The table lists the gap between filled and empty levels and maximum atomic spin moment of 10 point defects in crystals that contain aluminium, calculated with PBE0 in VASP. Structural relaxation had been done earlier with PBEsol, and those structures were used as input.

```
crystal,crystal structure,defect,gap between filled and empty levels (eV),max. spin moment of an atom (μB)
ScAlGa2N4,P-42m,25% C,2.379,0.4
AlP,zinc blende,"Al vacancy, cell of 53 atoms",1.779,0.3
Al2O3,R-3,25% Ge,1.326,0.4
Mg3Al2O6,R3m,"Sb-doped, cell of 44 atoms",1.214,0.2
Al5As3P2,Imm2,"As vacancy (site 2 of 2), cell of 29 atoms",1.154,0.1
ScAl7N8,Cm,7.14% Hg,1.074,0.2
Al3Sb2P,Imm2,6.67% Si,1.050,0.1
AlAs,wurtzite,"As vacancy, cell of 71 atoms",0.897,0.1
AlN,rock salt,"C-doped, cell of 32 atoms",0.000,0.2
Al5As2P3,R3m,"As vacancy (site 2 of 2), cell of 29 atoms",0.000,0.1
```

A larger maximum atomic spin moment generally went together with a larger gap between filled and empty levels. C-doped AlN and the As vacancy in Al5As3P2 did not follow this tendency. C-doped AlN had the larger maximum atomic spin moment of the two (0.2 μB against 0.1 μB), but its gap between filled and empty levels of 0.000 eV was smaller than the 1.154 eV of the As vacancy in Al5As3P2.